### A table of minimum direct gap, effective hole mass and effective electron mass for crystals of space group Pm

For 7 crystals of space group Pm, the table gives the minimum direct gap, effective hole mass and effective electron mass. These are calculated values, obtained with GLLB-SC in GPAW. We took the structures as relaxed with r2SCAN+D3(BJ) and did not relax them again. Only the mean atomic mass is not a calculated result. It is obtained from the chemical formula. Keep in mind that such calculations say nothing about whether every one of these crystals can be made, and some are known only from theory.

| crystal | minimum direct gap (eV) | hole mass (mₑ) | electron mass (mₑ) | mean atomic mass (u) |
|---|---|---|---|---|
| BiSb3Te6 | 0.7 | 0.2 | 0.12 | 133.99 |
| Bi3SbTe6 | 0.8 | 0.2 | 0.13 | 151.43 |
| Hf2Se3S | 1.5 | 0.3 | 0.53 | 104.33 |
| Al2Ga6Te3Se3S2 | 1.8 | 0.4 | 0.56 | 72.26 |
| SnSeS | 1.7 | 0.5 | 0.59 | 76.58 |
| W3MoTe2S6 | 1.7 | 0.9 | 0.68 | 91.25 |
| Mo4Te6SeS | 0.8 | 1.6 | 0.79 | 105.04 |

The minimum direct gap spans from 0.7 eV for BiSb3Te6 to 1.8 eV for Al2Ga6Te3Se3S2. The minimum direct gap and the mean atomic mass tend to move in opposite directions, so a larger minimum direct gap usually comes with a lower mean atomic mass. Compare Bi3SbTe6 and BiSb3Te6. The minimum direct gap is larger for Bi3SbTe6 (0.8 eV against 0.7 eV), but the mean atomic mass of Bi3SbTe6 is higher (151.43 u against 133.99 u), contrary to the trend.